For 16 crystals that contain gallium, the table gives the effective electron mass, volume per atom and band gap as calculated with r2SCAN+D3(BJ) in the unnamed plane-wave code. The mean atomic mass follows from the chemical formula alone and did not need any calculation.

| crystal | structure | mean atomic mass (u) | electron mass (mₑ) | volume per atom (Å³) | band gap (eV) |
|---|---|---|---|---|---|
| Al4GaN5 | R-3m | 24.8 | 0.44 | 8.369 | 4.07 |
| ZnGa2SiO6 | I4/m | 32.9 | 0.31 | 10.121 | 1.45 |
| AlGa2InO6 | Cm | 37.7 | 0.28 | 10.932 | 2.99 |
| La2AlGaO6 | C2/m | 47.1 | 0.70 | 11.235 | 4.39 |
| Ga2InN3 | Cmc2_1 | 49.4 | 0.14 | 12.502 | 1.44 |
| Ga2SeS4 | C2/m | 49.5 | 0.35 | 22.089 | 1.66 |
| AlGa2In3P6 | C2 | 58.1 | 0.15 | 22.618 | 1.73 |
| LiGa2AgSe4 | I-4 | 71.3 | 0.18 | 23.638 | 1.86 |
| ScGaAu2Se4 | P-3m1 | 103.1 | 0.13 | 24.331 | 0.40 |
| Al3Ga5Se8 | P3m1 | 66.3 | 0.57 | 24.640 | 1.38 |
| AlGa2In3As6 | C2 | 80.0 | 0.05 | 25.148 | 0.70 |
| GaInSe2 | R3m | 85.6 | 0.13 | 26.891 | 0.91 |
| AlGa2Sb3 | P3m1 | 88.6 | 0.06 | 28.592 | 0.77 |
| GaInTeSe | R3m | 97.8 | 0.12 | 29.975 | 0.96 |
| AlGaTe2 | P3m1 | 88.0 | 0.37 | 30.795 | 0.94 |
| AlGa2In3Sb6 | C2 | 103.5 | 0.03 | 31.518 | 0.42 |

Looking at the effective electron mass column, the largest value belongs to La2AlGaO6 (0.70 mₑ) and the smallest to AlGa2In3Sb6 (0.03 mₑ). In most cases, a crystal with a larger effective electron mass also has a larger band gap. The tendency does not hold for Al3Ga5Se8 and AlGa2InO6: Al3Ga5Se8 has the larger effective electron mass, 0.57 mₑ against 0.28 mₑ, but a smaller band gap, 1.38 eV against 2.99 eV.